Crystals that contain copper: density of states near the Fermi level and Fermi velocity

For 10 crystals that contain copper, the density of states near the Fermi level and Fermi velocity were calculated with PBEsol in GPAW and collected in the table below. The crystal structures had been relaxed beforehand with PBE. Unlike the other columns, the mean atomic mass was derived from the formula rather than calculated.

```
crystal     structure  DOS within 0.2 eV of the Fermi level (states/eV per atom)  mean Fermi velocity (×10⁵ m/s)  mean atomic mass (u)
Al2Cu    antifluorite                                                        0.3                            11.4                    39
AlCu             R-3m                                                        0.3                             9.4                    45
AlNiCu           Imm2                                                        0.5                             6.1                    50
TiCoCu2          Pmmm                                                        0.6                             3.1                    58
NiCuMo           P3m1                                                        1.1                             3.7                    73
NiCu2Sn       Heusler                                                        0.5                             7.2                    76
CuRu2          P4/mmm                                                        1.5                             3.8                    89
TaCo2Cu        P4/mmm                                                        0.7                             1.7                    91
MnCuTe2         P-3m1                                                        0.5                             4.7                    93
Hf2Cu          I4/mmm                                                        0.5                             3.9                   140
```

Of the crystals listed, Al2Cu had the highest Fermi velocity, 11.4 ×10⁵ m/s, and TaCo2Cu had the lowest Fermi velocity, 1.7 ×10⁵ m/s. The table showed a tendency for crystals of higher Fermi velocity to have a lower density of states near the Fermi level. Compared with TiCoCu2, CuRu2 had a higher Fermi velocity, 3.8 ×10⁵ m/s against 3.1 ×10⁵ m/s, but a higher density of states near the Fermi level, 1.5 states/eV per atom against 0.6 states/eV per atom, contrary to the tendency. For the 3 crystals that contain aluminium, the mean Fermi velocity came to 9.0 ×10⁵ m/s. The remaining crystals averaged 4.0 ×10⁵ m/s.